The data set covers 9 crystals of three elements. Their density and volume per atom are computed values, from PBE calculations run in GPAW 26.7.0.

<table>
<tr><th>crystal</th><th>density (g/cm³)</th><th>volume per atom (Å³)</th></tr>
<tr><td>Mn5CdSe6 (C2/m)</td><td>5.85</td><td>20.348</td></tr>
<tr><td>In2AsP (P-4m2)</td><td>5.00</td><td>27.866</td></tr>
<tr><td>LaGa3Rh (I4mm)</td><td>7.37</td><td>20.311</td></tr>
<tr><td>Mn2ZnAu (P4/mmm)</td><td>10.02</td><td>15.415</td></tr>
<tr><td>Zn8SeS7 (P3m1)</td><td>4.18</td><td>20.534</td></tr>
<tr><td>YMn6Sn6 (P6/mmm)</td><td>8.15</td><td>17.727</td></tr>
<tr><td>TiNiGe (half-Heusler)</td><td>6.55</td><td>15.134</td></tr>
<tr><td>Hf3WSi2 (C2)</td><td>12.21</td><td>17.582</td></tr>
<tr><td>ZrSeS (R3m)</td><td>4.44</td><td>25.228</td></tr>
</table>

At 27.866 Å³, the volume per atom of In2AsP is the largest in the table, whereas that of TiNiGe, at 15.134 Å³, is the smallest. On the whole, volume per atom and density move in opposite directions: where the volume per atom is larger, the density tends to be lower. The trend does not hold for In2AsP and Zn8SeS7. Although In2AsP has the larger volume per atom of the two (27.866 Å³ versus 20.534 Å³), its density of 5.00 g/cm³ is higher than that of Zn8SeS7 (4.18 g/cm³). Heavier atoms explain why In2AsP is denser than Zn8SeS7 despite its larger volume per atom. The mean atomic mass is 84 u for In2AsP and 52 u for Zn8SeS7. YMn6Sn6 and TiNiGe also run against the trend. At 17.727 Å³, the volume per atom of YMn6Sn6 is larger than that of TiNiGe, which is 15.134 Å³. Even so, YMn6Sn6 has the higher density: 8.15 g/cm³, compared with 6.55 g/cm³ for TiNiGe. YMn6Sn6 is denser than TiNiGe although it has the larger volume per atom, because its atoms are heavier on average: 87 u against 60 u. Although their volume per atom is almost identical, 15.415 Å³ for Mn2ZnAu and 15.134 Å³ for TiNiGe, the two differ markedly in density: 10.02 g/cm³ against 6.55 g/cm³.

Densities obtained with PBE are usually slightly too low, because the volumes it gives are slightly larger than measured.